We calculated the ionisation energy and band gap of 9 films with (010) faces. The method was PBE, and the program was the unnamed code.

| crystal | crystal structure | film | ionisation energy (eV) | band gap (eV) |
|---|---|---|---|---|
| Zn4Te2SeS(010) | Cm | 10.4 Å | 5.466 | 1.75 |
| ZnBe3TeSe2S(010) | Cm | 11.4 Å | 5.832 | 1.69 |
| GeSn(010) | P2_1/m | 4.4 Å, H-capped | 4.923 | 1.40 |
| TaVO5(010) | P2_1/m | 9.3 Å | 6.441 | 1.23 |
| SrLiSbS3(010) | P2_1/c | 12.4 Å | 4.842 | 1.06 |
| Al3Ga3Sb2As4(010) | Cm | 12.5 Å | 4.701 | 0.65 |
| Ge2Sn2C(010) | Cm | 5.9 Å | 4.318 | 0.39 |
| GaIn5As6(010) | Cm | 19.5 Å | 4.784 | 0.27 |
| AlGa2SbP2(010) | – | 12 Å, Sb at the surface | 4.264 | 0.21 |

The table shows a trend. When the band gap is larger, the ionisation energy is mostly higher too. Among the departures from this tendency is Zn4Te2SeS(010). Its band gap of 1.75 eV exceeds the 1.23 eV of TaVO5(010), whereas its ionisation energy (5.466 eV) is lower than the 6.441 eV found for TaVO5(010). Split the table in two. The 3 crystals that contain gallium have a mean band gap of 0.38 eV. The remaining ones average 1.25 eV.